We calculate the transverse speed of sound and Poisson's ratio of 15 crystals that contain palladium with PBEsol, using the unnamed plane-wave code, and collect the results in the table below.

| crystal | structure | transverse speed of sound (km/s) | Poisson's ratio |
|---|---|---|---|
| In2AuPd2 | P3m1 | 1.56 | 0.40 |
| PdTe2 | Pa-3 | 1.86 | 0.35 |
| PdPt3Se8 | R-3 | 1.90 | 0.37 |
| CuPdSn | I4/mmm | 1.97 | 0.37 |
| MgPd2Pt5 | I4/mmm | 2.30 | 0.33 |
| Pd5Mo | P-62m | 2.34 | 0.37 |
| TaPd8 | I4/mmm | 2.43 | 0.34 |
| Zr3Al3PdRh2 | P-62m | 2.60 | 0.36 |
| V3Pd2 | I4/mmm | 2.64 | 0.36 |
| AlCuPd2 | Pmmm | 2.65 | 0.34 |
| PdPtSi2 | Pmn2_1 | 2.73 | 0.32 |
| Ti2Pd3WGe3 | Amm2 | 2.82 | 0.31 |
| VPdPt | Pmmm | 2.84 | 0.31 |
| MnCo5Pd2 | I4/mmm | 3.18 | 0.29 |
| CaPdBN | P4/nmm | 3.65 | 0.27 |

The table shows a tendency for Poisson's ratio to fall where transverse speed of sound rises. Compare Pd5Mo with PdTe2: Pd5Mo has the higher transverse speed of sound, 2.34 km/s against 1.86 km/s, while its Poisson's ratio of 0.37 is higher than the 0.35 of PdTe2. We see the same break for V3Pd2 compared with MgPd2Pt5. The transverse speed of sound of V3Pd2 is higher, at 2.64 km/s against 2.30 km/s for MgPd2Pt5, while its Poisson's ratio is higher, at 0.36 against 0.33. At the top of the range for transverse speed of sound stands CaPdBN with 3.65 km/s. At the bottom stands In2AuPd2 with 1.56 km/s.